Using VASP and PBE+D3(BJ), we obtained the effective hole masses of 14 crystals of three elements, listed in the table that follows. We used structures that had previously been relaxed with PBEsol. The mean atomic mass is not produced by the calculations but is fixed by the formula.

```
crystal            mean atomic mass (u)  hole mass (mₑ)
SrCa2F6 (P-3m1)                    31.3           2.422
SiGe3O8 (P2/m)                     31.2           1.292
Si2GeN4 (P2_1/m)                   26.4           1.141
Li5BrCl4 (I4/mmm)                  25.6           0.969
AlBN2 (Pmc2_1)                     16.5           0.908
Na3LiS4 (P-6m2)                    25.5           0.856
Ge2SiN4 (R3m)                      32.8           0.696
GeSnS4 (I-4)                       53.3           0.582
GeSeS (P1)                         61.2           0.522
Ag5BrCl4 (I4/mmm)                  76.1           0.503
Ag8SO3 (F-43m)                     78.6           0.469
Al2AsP (Cc)                        40.0           0.293
Al3As2P (Imm2)                     43.6           0.279
Zn4Te3S (Cc)                       84.5           0.248
```

The effective hole mass ranges from 0.248 mₑ for Zn4Te3S to 2.422 mₑ for SrCa2F6. Crystals with a higher mean atomic mass mostly show a smaller effective hole mass, although not every pair need follow this. One exception is given by SrCa2F6 and AlBN2: the mean atomic mass is higher for SrCa2F6 (31.3 u) than for AlBN2 (16.5 u), while the effective hole mass is larger for SrCa2F6 (2.422 mₑ) than for AlBN2 (0.908 mₑ). For SrCa2F6 and SiGe3O8 the mean atomic mass is nearly the same, 31.3 u and 31.2 u, whereas the effective hole mass differs clearly: 2.422 mₑ for SrCa2F6 and 1.292 mₑ for SiGe3O8.